Table of band gaps for 11 crystals that contain cadmium. The calculations were done in Quantum ESPRESSO with TPSS. Structures come from an earlier relaxation with r2SCAN. Mean atomic mass is worked out from the formula, not computed in the runs.

```
crystal       structure  band gap (eV)  mean atomic mass (u)
CsCd4P3          P4/mmm            0.6                    84
Zn2CdO3            P3m1            0.2                    49
CdF2             P6_222            4.1                    50
Y2CdP2Br2           R3m            0.5                    73
La3Cd2Hg          P-3m1            0.0                   140
MgCd2S3          P6_3mc            1.8                    58
ZnCdSiO4           Imma            1.9                    39
MgZn2CdSi2O8       C2/m            2.5                    32
Ti3ZnCdO8           R3m            2.2                    35
Cd3HgS4            P3m1            0.7                    83
LaCd          CsCl type            0.0                   126
```

Roughly speaking, band gap runs against mean atomic mass: a higher mean atomic mass mostly goes with a smaller band gap. Compare Cd3HgS4 with Zn2CdO3: mean atomic mass is 83 u and 49 u, band gap is 0.7 eV and 0.2 eV. So Cd3HgS4 has the higher mean atomic mass but the larger band gap.